## Calculated effective electron masses of crystals of space group P4/mmm that contain bromine

For 12 crystals of space group P4/mmm that contain bromine we collect here the effective electron masses, obtained from calculations with PBE in VASP. The mean atomic mass column needs no calculation, since it is fixed by the formula of each crystal.

| crystal | electron mass (mₑ) | mean atomic mass (u) |
|---|---|---|
| Na6IBrO2 | 0.29 | 37.7 |
| NaLiBr2 | 0.31 | 47.4 |
| KAgBr2 | 0.26 | 76.7 |
| Rb2CaSnBr6 | 0.20 | 80.9 |
| Cs4RbBr2F3 | 0.45 | 83.4 |
| K2PtBr4 | 0.75 | 84.7 |
| K2SnPbBr6 | 0.18 | 88.4 |
| LiTlBr2 | 0.37 | 92.8 |
| CsGeIBr2 | 0.10 | 98.4 |
| Cs2CdPbBr5Cl | 0.32 | 102.0 |
| Cs2CdPbBr6 | 0.30 | 106.5 |
| CsPbI2Br | 0.18 | 134.8 |

The effective electron mass spans a range from 0.10 mₑ for CsGeIBr2 to 0.75 mₑ for K2PtBr4. In this table, the effective electron mass and the mean atomic mass show no clear relation to each other.